### Films with (100) faces, calculated electron affinity, band gap and ionisation energy

The table lists electron affinity, band gap and ionisation energy for 15 films with (100) faces, calculated with HSE06@PBE in GPAW 26.7.0. Before these calculations, each structure was relaxed with r2SCAN.

```
crystal        crystal structure             film  electron affinity (eV)  band gap (eV)  ionisation energy (eV)
Ga2O3(100)                  C2/m           17.9 Å                   4.383            3.9                   8.326
HfO2(100)               I4_1/amd            4.0 Å                   2.381            5.9                   8.308
BSbO4(100)                   I-4            9.6 Å                   3.455            4.5                   7.916
PbHBrO(100)                 Pnma            7.3 Å                   3.366            3.9                   7.242
ZrBN2Cl(100)               I-4m2            5.9 Å                   3.452            3.4                   6.827
GaB2N3(100)                 Imm2            6.8 Å                   3.286            3.4                   6.653
Cs2PdI6(100)              I4/mmm           13.8 Å                   5.126            1.5                   6.593
ZnSiN2(100)               Pna2_1           13.1 Å                   2.987            3.5                   6.496
CsCSN(100)                  Pnma            8.2 Å                   1.134            5.0                   6.170
Al2InP3(100)                Imm2            5.9 Å                   4.667            1.3                   5.940
Zn3TeSeS(100)               Imm2            6.1 Å                   3.434            2.4                   5.831
Ga5As3P2(100)               Imm2            5.9 Å                   4.642            0.9                   5.572
AlGa4As5(100)               Imm2            6.0 Å                   4.597            0.9                   5.480
AlIn2As3(100)              I-4m2            6.3 Å                   4.425            0.9                   5.359
SiGe5(100)                 I-4m2  6.0 Å, H-capped                   2.819            2.1                   4.943
```

The electron affinity is mostly smaller where the band gap is larger. Compare BSbO4(100) with SiGe5(100). With 4.5 eV, BSbO4(100) has the larger band gap (against 2.1 eV), yet its electron affinity of 3.455 eV is larger than the 2.819 eV of SiGe5(100). Electron affinity ranges from 1.134 eV for CsCSN(100) to 5.126 eV for Cs2PdI6(100).